### Electron affinity and ionisation energy of films with (11-20) faces that contain sulfur

Below are the electron affinity and ionisation energy of 9 films with (11-20) faces that contain sulfur. They were calculated with GPAW 26.7.0, using PBE. Before these calculations, the structures had been relaxed with r2SCAN.

```
crystal,crystal structure,film,electron affinity (eV),ionisation energy (eV)
CrCuS2(11-20),R3m,6.9 Å,4.83,4.868
CdHgTeS(11-20),P3m1,8.7 Å,4.35,5.524
MgCdSeS(11-20),P3m1,8.3 Å,3.97,6.313
GeSnSeS(11-20),R3m,8.0 Å,3.67,4.593
Pb2SeS(11-20),R-3m,8.6 Å,3.20,4.402
PbS(11-20),P6_3mc,4.1 Å,3.07,4.839
NaYS2(11-20),R-3m,5.9 Å,2.86,4.523
CsCrS2(11-20),R-3m,7.3 Å,2.52,2.710
BaS(11-20),NiAs type,4.4 Å,2.23,4.617
```

Of all entries, the ionisation energy of MgCdSeS(11-20) was highest (6.313 eV), and that of CsCrS2(11-20) was lowest (2.710 eV). Crystals with a larger electron affinity mostly had a higher ionisation energy as well. Pb2SeS(11-20) and BaS(11-20) did not follow this tendency. Pb2SeS(11-20) had the larger electron affinity of the two (3.20 eV against 2.23 eV), but its ionisation energy of 4.402 eV was lower than the 4.617 eV of BaS(11-20).